Table of distance to the site's neighbours and change in volume per atom for gallium-doped crystals

Table below has 9 gallium-doped crystals. Columns: distance to the site's neighbours and change in volume per atom. All values calculated with SevenNet-l3i5+D3(BJ) in SevenNet.

| crystal | crystal structure | defect | mean distance to neighbours (Å) | change in volume (%) |
|---|---|---|---|---|
| MgZn3O4 | I-42m | Ga-doped, cell of 32 atoms | 1.8922 | 0.12 |
| BaAl2Si2O8 | P-3 | Ga-doped, cell of 39 atoms | 1.8304 | 1.60 |
| GeSn3O8 | Immm | Ga-doped, cell of 24 atoms | 2.0214 | -1.73 |
| AlN | wurtzite | Ga-doped, cell of 36 atoms | 1.9455 | 0.54 |
| SnSe2 | CdI2 type | Ga-doped, cell of 27 atoms | 2.6312 | -1.85 |
| Al2O3 | C2/m | Ga-doped, cell of 30 atoms | 2.0033 | 1.31 |
| AlBiO3 | R3c | Ga-doped, cell of 40 atoms | 1.9804 | 1.24 |
| ZrGeO4 | I4_1/a | Ga-doped, cell of 24 atoms | 1.8704 | 1.12 |
| CrSiTe3 | R-3 | Ga-doped, cell of 30 atoms | 2.5457 | -0.05 |

Trend: larger change in volume per atom, smaller distance to the site's neighbours. It holds for most rows, not all. Not all pairs follow. For Ga-doped Al2O3, change in volume per atom is 1.31 % and distance to the site's neighbours is 2.0033 Å. For Ga-doped MgZn3O4, change in volume per atom is 0.12 % and distance to the site's neighbours is 1.8922 Å. So the larger change in volume per atom comes with the larger distance to the site's neighbours here.